### Table: effective hole mass and band gap of crystals of space group P4/mmm

We look at 20 crystals of space group P4/mmm. Their effective hole mass and band gap were calculated with r2SCAN. The code was VASP. The structures used here come from an earlier relaxation with PBEsol.

| crystal | hole mass (mₑ) | band gap (eV) |
|---|---|---|
| Rb4HCl3 | 2.1 | 3.77 |
| Cs2LiInCl6 | 1.8 | 1.46 |
| KLuSn2O6 | 1.5 | 2.15 |
| Sr3HfTi2O9 | 1.4 | 2.24 |
| Ba3Zr2SnO9 | 1.3 | 3.37 |
| Li5AgSO2 | 1.2 | 2.81 |
| NbInGe2O6 | 1.0 | 1.03 |
| La2ScAlO6 | 0.8 | 3.41 |
| LaYSc2O6 | 0.7 | 3.03 |
| YScAl2O6 | 0.7 | 2.21 |
| NbInPb2O6 | 0.7 | 1.18 |
| SrTi2SnO6 | 0.5 | 1.22 |
| ZrTi2Pb3O9 | 0.5 | 1.98 |
| HfTi2Pb3O9 | 0.4 | 1.96 |
| HfTiSn2O6 | 0.4 | 1.38 |
| YScN2 | 0.4 | 0.39 |
| YScAl2N4 | 0.3 | 0.89 |
| CsPbBrCl2 | 0.2 | 2.01 |
| SrPbO2 | 0.1 | 0.47 |
| Cs2SnPbI6 | 0.1 | 0.71 |

Crystals with a larger effective hole mass mostly have a larger band gap as well. The tendency does not hold for Cs2LiInCl6 and LaYSc2O6. The effective hole mass is 1.8 mₑ for Cs2LiInCl6 and 0.7 mₑ for LaYSc2O6. The band gap is 1.46 eV for Cs2LiInCl6 and 3.03 eV for LaYSc2O6, so smaller for Cs2LiInCl6. Group the crystals. 6 of them contain lead, with a mean effective hole mass of 0.3 mₑ. The others give a mean of 1.0 mₑ. These results say nothing about whether each crystal can be made. Some of them exist only on paper.